Minimum optical phonon frequency, density and Debye temperature of crystals of four elements, calculated values

For 9 crystals of four elements, we calculated the minimum optical phonon frequency, density and Debye temperature with PET-OMat-S, using UPET. The results are given below.

```
crystal,min. optical phonon at Γ (cm⁻¹),density (g/cm³),elastic Debye temperature (K)
B3SbAsP (Cm),148.8,4.97,623
VSi2BiO8 (I-4m2),121.5,5.40,553
Cr6AlSiC4 (P-6m2),69.9,5.69,694
NbNiWSi6 (I4mm),72.2,6.80,477
NaLiAu2Ge2 (Imm2),41.7,8.02,196
FePdSiGe (P2_1),88.8,8.12,364
Al6CoPtRu4 (P4/mmm),61.5,8.45,468
Ta2NbMoP4 (Pm),108.2,8.79,420
HfPdRuSi2 (I-4m2),78.6,9.43,397
```

Where the Debye temperature is higher, the density is usually lower. The trend does not hold for Ta2NbMoP4 and NaLiAu2Ge2. Although the Debye temperature of Ta2NbMoP4 is higher (420 K compared with 196 K), its density is higher, at 8.79 g/cm³ against 8.02 g/cm³. Values of the density lie between 4.97 g/cm³, for B3SbAsP, and 9.43 g/cm³, for HfPdRuSi2. Such calculations leave open whether each crystal can be prepared. Some of them exist only on paper.